## Calculated density and volume per atom in crystals that contain vanadium

The table lists density and volume per atom for 8 crystals that contain vanadium. All values were calculated with PET-OMat-S in UPET.

| crystal | structure | density (g/cm³) | volume per atom (Å³) |
|---|---|---|---|
| Na6VWO8 | P2 | 4.251 | 12.2 |
| Na2VF6 | P-3m1 | 2.988 | 13.0 |
| VMoSi3Ge | Amm2 | 6.129 | 13.7 |
| VCoNiSi6 | I4mm | 4.524 | 13.7 |
| TiVSi3Ge | C2 | 5.072 | 14.0 |
| HfV2WSi4 | Pm | 8.222 | 14.6 |
| VW | Cmmm | 13.135 | 14.8 |
| V3MoSe8 | C2/m | 6.269 | 19.4 |

Crystals with a higher density mostly have a larger volume per atom as well. The rule has exceptions. One exception is Na6VWO8. Its density of 4.251 g/cm³ exceeds the 2.988 g/cm³ of Na2VF6. Its volume per atom, 12.2 Å³, is nevertheless smaller than the 13.0 Å³ of Na2VF6. A crystal's density depends only on its mean atomic mass and its volume per atom. The first is divided by the second. Using u and Å³, a factor of 1.6605 yields g/cm³. At 19.4 Å³, V3MoSe8 has the largest volume per atom in the table. At the other end stands Na6VWO8, with 12.2 Å³.